## Calculated work function, density of states near the Fermi level, net spin moment per atom and surface energy of films with (010) faces that contain boron

Below are 10 films with (010) faces that contain boron with their work function, density of states near the Fermi level, net spin moment per atom and surface energy. Each value was computed in VASP 6.6.1 at the PBEsol level.

| crystal | crystal structure | film | work function (eV) | DOS within 0.2 eV of the Fermi level (states/eV per atom) | net moment per atom (μB) | surface energy (J/m²) |
|---|---|---|---|---|---|---|
| Mn2GaB(010) | Pmn2_1 | 6.5 Å | 4.49 | 0.6 | 1.1 | 1.7 |
| FeCoB(010) | Ima2 | 7.5 Å | 3.97 | 0.8 | 1.0 | 3.6 |
| Co3B(010) | Pnma | 9.8 Å | 4.23 | 1.2 | 0.9 | 3.3 |
| FeNiB(010) | Ima2 | 10.0 Å | 4.04 | 0.8 | 0.8 | 3.2 |
| FeCoB2(010) | Pmc2_1 | 3.9 Å | 4.77 | 0.9 | 0.8 | 3.3 |
| CrFeB2(010) | Pmc2_1 | 8.1 Å | 4.61 | 0.7 | 0.6 | 3.7 |
| FeB(010) | Pnma | 8.8 Å | 4.96 | 0.9 | 0.6 | 3.5 |
| FeNi3B4(010) | Amm2 | 7.1 Å | 5.03 | 0.4 | 0.1 | 2.8 |
| FeNiB2(010) | P2_1/m | 7.5 Å | 5.17 | 0.5 | 0.1 | 3.3 |
| FeB4(010) | Pnnm | 7.9 Å | 5.83 | 0.3 | 0.1 | 4.0 |

A larger net spin moment per atom usually goes with a smaller work function in this table. Compare Mn2GaB(010) and FeNiB(010). Mn2GaB(010) has the larger net spin moment per atom, 1.1 μB against 0.8 μB. Its work function, 4.49 eV, is still larger than the 4.04 eV of FeNiB(010). Split the table by whether the crystals contain cobalt. The 3 that do have a mean net spin moment per atom of 0.9 μB. The others have 0.5 μB.